The table below lists the minimum direct gaps of 12 crystals that contain oxygen, which I calculated with optB88-vdW in VASP. Structural relaxation was done separately, with r2SCAN, before the calculations reported here. Mean atomic masses are taken from the formulas, not from the calculations.

| crystal | minimum direct gap (eV) | mean atomic mass (u) |
|---|---|---|
| SiCO4 (P-6m2) | 5.39 | 17.3 |
| TiGeO4 (I4_1/a) | 2.66 | 30.7 |
| KLaTi2O6 (I-42m) | 1.93 | 37.0 |
| TaNb2VO10 (Amm2) | 1.99 | 41.3 |
| K2WOF4 (Cmcm) | 0.72 | 44.3 |
| LaTiNO2 (I2_12_12_1) | 1.36 | 46.6 |
| Y2TaNbO8 (P2) | 3.79 | 48.3 |
| K2GePbO4 (C2) | 3.06 | 52.8 |
| HfSn3O8 (C2/m) | 2.05 | 55.2 |
| Lu2TaNbO8 (P2) | 3.66 | 62.6 |
| LaTaO4 (P2/c) | 4.20 | 64.0 |
| HfTiPb2O6 (P4/mmm) | 1.71 | 73.7 |

SiCO4 has the largest minimum direct gap in the table, at 5.39 eV, and K2WOF4 the smallest minimum direct gap, at 0.72 eV. Within this table, the minimum direct gap does not follow the mean atomic mass in either direction. Mean minimum direct gap: 1.92 eV for the 4 crystals that contain titanium, 3.11 eV for the others. These calculations do not show whether all of these crystals can be made. Some of them exist only on paper.